# Calculated density of states near the Fermi level and work function of films that contain ruthenium

We list 7 films that contain ruthenium in the table below. Each row shows the density of states near the Fermi level and work function of one crystal. These values were computed with PBEsol in SIESTA. Before these calculations, the structures were relaxed with another method. That method was PBE.

```
crystal           crystal structure   film  DOS within 0.2 eV of the Fermi level (states/eV per atom)  work function (eV)
ScRu(110)                 CsCl type  9.1 Å                                                      0.989                3.70
BaRu2As2(101)                I4/mmm  7.9 Å                                                      0.940                3.90
TaRuN(100)                   P4/nmm  6.0 Å                                                      0.773                3.95
RuMo(11-20)                    R-3m  5.5 Å                                                      1.318                4.10
TiRu(110)                 CsCl type  4.4 Å                                                      0.771                4.14
TiNbRu2(110)                 P4/mmm  8.7 Å                                                      0.743                4.22
Al5NiPt2Ru2(110)               P4mm  6.5 Å                                                      0.502                4.67
```

No crystal in the table has a work function above that of Al5NiPt2Ru2(110), which is 4.67 eV. None has a work function below that of ScRu(110), which is 3.70 eV. In most cases, the crystal with the larger work function has the lower density of states near the Fermi level. RuMo(11-20) and BaRu2As2(101) form an exception. RuMo(11-20) has the larger work function of the two, with 4.10 eV against 3.90 eV. Its density of states near the Fermi level, however, is higher, with 1.318 states/eV per atom against 0.940 states/eV per atom.